**Survey of Young's modulus and elastic constant C33 across crystals that contain iron**

The 10 crystals that contain iron considered here were each calculated with PET-OMat-S, using UPET 0.3.1, and their Young's modulus and elastic constant C33 are collected in the table.

```
crystal	Young's modulus (GPa)	C33 (GPa)
FeNi3PtRu3 (P-4m2)	283.4	300
FeRu6Sb (P4/mmm)	256.8	299
Fe2Co3Ni3 (P-4m2)	224.1	238
Mn3FePt12 (P4/mmm)	201.2	259
ZnFeCo2 (P4/mmm)	196.7	200
VFe5Co4 (P4/mmm)	192.3	233
CrFeN2 (P-4m2)	123.7	231
FeNiAu2 (P4/mmm)	98.5	159
Fe2PI (R-3m)	95.0	90
FeNiTeSe (P-6m2)	46.8	101
```

Of all entries, FeNi3PtRu3 has the highest Young's modulus and FeNiTeSe the lowest Young's modulus, at 283.4 GPa and 46.8 GPa respectively. In the majority of cases, the crystals of higher Young's modulus are also those of higher elastic constant C33. An exception is Fe2Co3Ni3. Its Young's modulus (224.1 GPa) is higher than that of Mn3FePt12 (201.2 GPa), yet its elastic constant C33, 238 GPa, is lower than the 259 GPa of Mn3FePt12.